Below are 15 point defects in crystals that contain phosphorus with their defect formation energy, outward shift of the neighbours and maximum shift of a host atom. Each value was calculated in SevenNet 0.13.0 with SevenNet-0.

| crystal | crystal structure | defect | defect formation energy (eV) | mean outward shift of neighbours (Å) | max. shift of a host atom (Å) |
|---|---|---|---|---|---|
| AlGa2Sb2P | P3m1 | Sb vacancy (next to 3 Al and 1 Ga), cell of 23 atoms | 2.192 | -0.50 | 0.620 |
| FePI | Pmn2_1 | Fe-on-P antisite, cell of 24 atoms | 2.539 | 0.09 | 0.139 |
| Hf2Si2PI | P4mm | Hf vacancy (next to 4 P and 4 Si), cell of 23 atoms | 4.710 | -0.12 | 0.227 |
| Al4Sb2AsP | R3m | Al-on-Sb antisite (site 2 of 2), cell of 32 atoms | 1.383 | -0.09 | 0.102 |
| Si2P2S | Cmc2_1 | Si vacancy, cell of 29 atoms | 2.299 | 0.14 | 0.952 |
| AlIn4P5 | Cm | In vacancy (site 4 of 4), cell of 29 atoms | 2.615 | -0.37 | 0.432 |
| AlIn2P3 | P3m1 | Al vacancy, cell of 23 atoms | 3.437 | -0.22 | 0.438 |
| Sr2AgAuP2 | P-6m2 | P-on-Ag antisite, cell of 24 atoms | 0.377 | -0.04 | 0.114 |
| Y2PCl3 | P4/mmm | Cl vacancy (4-fold site), cell of 23 atoms | 4.278 | 0.09 | 0.087 |
| GaInP2 | P-4m2 | P-on-In antisite, cell of 32 atoms | 0.863 | -0.21 | 0.213 |
| MnGeP2Se6 | – | Se-on-P antisite, sheet, cell of 30 atoms | 0.567 | 0.26 | 0.472 |
| In3AsP2 | Imm2 | As vacancy, cell of 29 atoms | 1.749 | -0.43 | 0.485 |
| Ga2SbP | P3m1 | Sb-on-P antisite, cell of 36 atoms | 0.506 | 0.21 | 0.215 |
| GaB3P4 | P-43m | Ga vacancy, cell of 31 atoms | 0.746 | -0.30 | 0.304 |
| CaAgP | P-62m | P vacancy (next to 6 Ag and 3 Ca), cell of 26 atoms | 1.225 | 0.01 | 0.130 |

The highest defect formation energy belongs to the Hf vacancy in Hf2Si2PI (4.710 eV). The lowest defect formation energy belongs to the P-on-Ag antisite in Sr2AgAuP2 (0.377 eV). In this table, the outward shift of the neighbours says little about the defect formation energy. The 4 crystals that contain gallium have a mean defect formation energy of 1.077 eV. The others have a mean of 2.289 eV.